# Computed volume per atom, density and band gap for crystals of space group Cm that contain nitrogen

Using PBE in VASP, we calculated the volume per atom, density and band gap of 15 crystals of space group Cm that contain nitrogen, and the results are listed below.

```
crystal     volume per atom (Å³)  density (g/cm³)  band gap (eV)
LiCNO                     11.293            1.800           4.79
Al2B3N5                    8.931            2.909           2.56
B4PN3                      7.348            3.284           0.77
Sc3GaB2N6                 11.601            3.701           1.71
ZrSiN2O                   14.572            3.722           2.77
Ti3N2O3                   11.621            3.922           1.60
Y2ScAlN4                  12.694            5.000           0.63
In6PN5                    17.555            6.226           0.00
MgGe2PbN4                 14.368            6.253           1.26
GaIn2SbN4                 15.536            6.375           0.00
Tl3SeS2N                  26.516            6.891           0.26
HfGeSn2N4                 15.813            7.148           1.33
ZrNb2MoN4                 11.057            8.054           0.00
ZrHf5C3N3                 12.191           12.052           0.00
HfTa3Nb2N6                10.984           12.487           0.00
```

There is a general tendency for the density to be lower in crystals whose band gap is larger. Counterexample: HfGeSn2N4, band gap 1.33 eV, density 7.148 g/cm³, against In6PN5, band gap 0.00 eV, density 6.226 g/cm³. The band gap is larger for HfGeSn2N4, the density higher.